For 6 crystals of three elements we calculated the reflectance at 589 nm and median optical transition energy with r2SCAN+rVV10 in VASP, and the table collects those values. Just so it's clear, the relaxation of the structures was done earlier, with HSE06. The mean atomic mass column is just worked out from the formula of each crystal.

| crystal | mean atomic mass (u) | reflectance at 589 nm (%) | median optical transition energy (eV) |
|---|---|---|---|
| Ca4H3F5 (P-43m) | 21.53 | 5.8 | 10.323 |
| CaHF (half-Heusler) | 20.03 | 6.4 | 9.210 |
| Ca4H7F (P-43m) | 15.53 | 10.2 | 7.079 |
| Mg2AsP7 (P1) | 34.04 | 32.3 | 4.699 |
| MgAs2P2 (P2_1/c) | 47.22 | 34.1 | 4.343 |
| MgAs3P (Pc) | 56.01 | 36.1 | 4.078 |

Here the order by median optical transition energy is the order by reflectance at 589 nm turned around, without a single exception. The 3 crystals that contain calcium have a mean median optical transition energy of 8.871 eV, and the rest have one of 4.373 eV. Among these crystals, Ca4H3F5 has the highest median optical transition energy, 10.323 eV, while MgAs3P has the lowest, 4.078 eV.